### Surface energy and mean nearest-neighbour distance of films with (101) faces: calculated values

For 6 films with (101) faces, the surface energy and mean nearest-neighbour distance were calculated with rigid-ion Morse using LAMMPS, and the values are given below.

```
crystal	crystal structure	film	surface energy (J/m²)	mean nearest-neighbour distance (Å)
ZrSiO4(101)	I4_1/a	12.9 Å	2.330	1.7089
ZrGeO4(101)	I4_1/a	8.8 Å	2.178	1.7961
GeO2(101)	rutile	7.2 Å	2.139	1.8207
SnO2(101)	rutile	13.3 Å	2.025	2.0134
Sr3Al2O6(101)	I4/mmm	7.4 Å	0.997	2.0129
Ba3Sc2O6(101)	I4/mmm	8.1 Å	0.875	2.2409
```

The lowest surface energy was calculated for Ba3Sc2O6(101) and the highest for ZrSiO4(101), with values of 0.875 J/m² and 2.330 J/m² respectively. Where the surface energy is higher, the mean nearest-neighbour distance is mostly smaller. Against the trend, a higher surface energy is found for SnO2(101) than for Sr3Al2O6(101) (2.025 J/m² and 0.997 J/m²), whereas the mean nearest-neighbour distance of SnO2(101) is larger: 2.0134 Å, compared with 2.0129 Å.